# Data for films that contain titanium: density of states near the Fermi level and work function

For 7 films that contain titanium, the density of states near the Fermi level and work function were calculated with revPBE, using VASP. The values are given in the table below. All calculations were performed on structures previously relaxed with PBEsol.

| crystal | crystal structure | film | DOS within 0.2 eV of the Fermi level (states/eV per atom) | work function (eV) |
|---|---|---|---|---|
| Ti2HgSn(110) | Pmmm | 4.8 Å | 1.247 | 4.114 |
| Ti2SiGe(010) | P-6m2 | 7.0 Å | 1.062 | 3.273 |
| HfTiSi2(100) | Pmn2_1 | 7.4 Å | 0.616 | 3.644 |
| HfTiW2O8(010) | Cmmm | 10.3 Å | 0.534 | 4.498 |
| TiNbSi4(110) | F222 | 8.3 Å | 0.519 | 4.025 |
| TiSi2(001) | Cmcm | 5.3 Å | 0.510 | 4.321 |
| HfTiSi2Ge2(100) | C2 | 8.7 Å | 0.479 | 3.967 |

Within this table, the density of states near the Fermi level gives no clear indication of the work function. The work function ranges from 3.273 eV for Ti2SiGe(010) to 4.498 eV for HfTiW2O8(010).